Minimum direct gaps for a set of crystals that contain germanium

Using VASP with r2SCAN, we calculated the minimum direct gaps of 10 crystals that contain germanium. Here are the numbers. The mean atomic mass column is derived from the formula alone and is not part of the computed results.

```
crystal       structure  minimum direct gap (eV)  mean atomic mass (u)
GeBi2Te2S2           Cm                      0.4                115.70
MgGeAs2           I-42d                      1.2                 61.69
GeCO4               I-4                      5.9                 24.77
GeSn2Te3          P-3m1                      0.2                115.47
Cu2GePbSe2S2         C2                      1.3                 78.62
Mg2GeO4           P-3m1                      4.2                 26.46
Sr3GeSe4          Pm-3m                      1.2                 81.42
Si4Ge5Sn            I-4                      1.5                 59.42
Hf2GeSnO8            Cm                      3.5                 56.36
SiGe               C2/c                      0.9                 50.36
```

The minimum direct gap and the mean atomic mass mostly move in opposite directions here. A crystal with a larger minimum direct gap usually has a lower mean atomic mass. For Cu2GePbSe2S2 against SiGe it works the other way: the larger minimum direct gap belongs to Cu2GePbSe2S2 (1.3 eV against 0.9 eV), but the mean atomic mass of Cu2GePbSe2S2 is higher (78.62 u against 50.36 u).

The largest minimum direct gap in the table belongs to GeCO4 (5.9 eV), and the smallest to GeSn2Te3 (0.2 eV). The mean minimum direct gap is 4.5 eV for the group of 3 crystals that contain oxygen, against 1.0 eV outside that group.